Computed density and volume per atom for crystals of space group P6_3/mmc

Using revPBE in VASP, density and volume per atom were calculated for 11 crystals of space group P6_3/mmc, and the table gives the results. Unlike the other columns, the mean atomic mass comes from the formula, not from the calculations.

| crystal | density (g/cm³) | volume per atom (Å³) | mean atomic mass (u) |
|---|---|---|---|
| Y | 4.4 | 33.52 | 88.91 |
| Ti | 4.5 | 17.83 | 47.87 |
| Nb | 8.2 | 18.89 | 92.91 |
| Ta | 15.8 | 19.03 | 180.95 |
| Cd | 7.8 | 24.00 | 112.41 |
| B | 2.3 | 7.95 | 10.81 |
| Na3Bi | 3.5 | 33.14 | 69.49 |
| Cu | 8.6 | 12.34 | 63.55 |
| Si | 2.3 | 20.66 | 28.09 |
| Ir | 21.7 | 14.69 | 192.22 |
| Sr | 2.5 | 57.88 | 87.62 |

On the whole, the crystals with a higher mean atomic mass are also those with a higher density, with some exceptions. Against the trend, the density of Y (4.4 g/cm³) is lower than that of Cu (8.6 g/cm³), even though the mean atomic mass of Y is higher, 88.91 u against 63.55 u. Why is Y less dense than Cu despite its heavier atoms? Its volume per atom is 33.52 Å³, against 12.34 Å³ for Cu, and since density is mean atomic mass over volume per atom, this larger volume is the reason.